A table of crystals that contain selenium with effective electron mass, band gap and effective hole mass

Here are 16 crystals that contain selenium. We calculated their effective electron mass, band gap and effective hole mass with r2SCAN+rVV10, using VASP. The geometries here were relaxed with r2SCAN+D3(BJ) first. These calculations used them as they were.

| crystal | electron mass (mₑ) | band gap (eV) | hole mass (mₑ) |
|---|---|---|---|
| Bi4Sb4Te5SeS6 (Pm) | 0.34 | 0.65 | 1.6 |
| WSe3 (P4/ncc) | 0.35 | 0.58 | 1.5 |
| Mo2Se3S (P-3m1) | 0.64 | 0.65 | 1.0 |
| WMo3Se4S4 (P3m1) | 0.59 | 0.63 | 0.9 |
| WMo3Se2S6 (Pmm2) | 0.57 | 0.93 | 0.8 |
| As2Se3 (Pnma) | 0.29 | 0.87 | 0.8 |
| Bi2Sb2TeSe2S3 (Pm) | 0.17 | 0.53 | 0.5 |
| Sn2SeS3 (P3m1) | 0.37 | 0.99 | 0.5 |
| Al3Ga5Se8 (P3m1) | 0.56 | 1.33 | 0.4 |
| Ga6Te2Se3S (Cm) | 0.20 | 1.17 | 0.3 |
| GaInSeS (R3m) | 0.15 | 1.27 | 0.3 |
| ZrHf3Se8 (P-1) | 0.49 | 0.72 | 0.3 |
| BiSbTeSe2 (R3m) | 0.15 | 0.77 | 0.3 |
| In8Se5S3 (Cm) | 0.14 | 1.00 | 0.3 |
| In6Te2Se3S (Cm) | 0.14 | 0.80 | 0.2 |
| Ga2In4TeSe5 (Cm) | 0.12 | 0.70 | 0.2 |

Now compare the effective electron mass with the effective hole mass. A larger effective electron mass mostly comes with a larger effective hole mass. But look at WMo3Se2S6 and Bi4Sb4Te5SeS6. WMo3Se2S6 has the larger effective electron mass, 0.57 mₑ against 0.34 mₑ. Yet its effective hole mass is smaller: 0.8 mₑ against 1.6 mₑ.

Same thing with ZrHf3Se8 and Bi2Sb2TeSe2S3. Look at effective electron mass first. ZrHf3Se8 is at 0.49 mₑ and Bi2Sb2TeSe2S3 is at 0.17 mₑ, so ZrHf3Se8 has the larger effective electron mass. Now effective hole mass. ZrHf3Se8 is at 0.3 mₑ and Bi2Sb2TeSe2S3 is at 0.5 mₑ. So the effective hole mass of ZrHf3Se8 is smaller. For the effective electron mass, the two ends are Mo2Se3S at 0.64 mₑ and Ga2In4TeSe5 at 0.12 mₑ. Split the table. The 3 crystals that contain molybdenum have a mean effective electron mass of 0.60 mₑ. The others have 0.27 mₑ.

Keep this in mind: some of these crystals exist only on paper. Calculations of this kind do not show which ones can be made.